# Summary of lattice parameter b, volume per atom, band gap and formation energy for crystals of space group Pnna

The table lists the lattice parameter b, volume per atom, band gap and formation energy of 6 crystals of space group Pnna, calculated with PBE in the unnamed code.

| crystal | b (Å) | volume per atom (Å³) | band gap (eV) | formation energy (eV/atom) |
|---|---|---|---|---|
| SbAsO4 | 11.830 | 13.18 | 1.920 | -1.188 |
| TaAsO4 | 11.845 | 13.79 | 2.829 | -2.111 |
| NbAsO4 | 11.866 | 13.93 | 2.473 | -2.005 |
| TaSbO4 | 11.990 | 14.13 | 3.074 | -2.221 |
| NbSbO4 | 11.974 | 14.28 | 2.572 | -2.112 |
| NbBiO4 | 11.809 | 14.50 | 3.050 | -2.111 |

At the top of the range in lattice parameter b stood TaSbO4 with 11.990 Å, and at the bottom NbBiO4 with 11.809 Å. Crystals with a higher formation energy mostly had a smaller lattice parameter b. A counterexample was NbAsO4 compared with NbBiO4. Its formation energy of -2.005 eV/atom exceeded the -2.111 eV/atom of NbBiO4, but its lattice parameter b of 11.866 Å was larger than the 11.809 Å of NbBiO4. Along NbAsO4 11.866 Å, NbSbO4 11.974 Å, NbBiO4 11.809 Å, with one element stepping down its group, the lattice parameter b went up at some steps and down at others. Averaged over the 3 crystals that contain antimony, the lattice parameter b was 11.931 Å, compared with 11.840 Å for the others.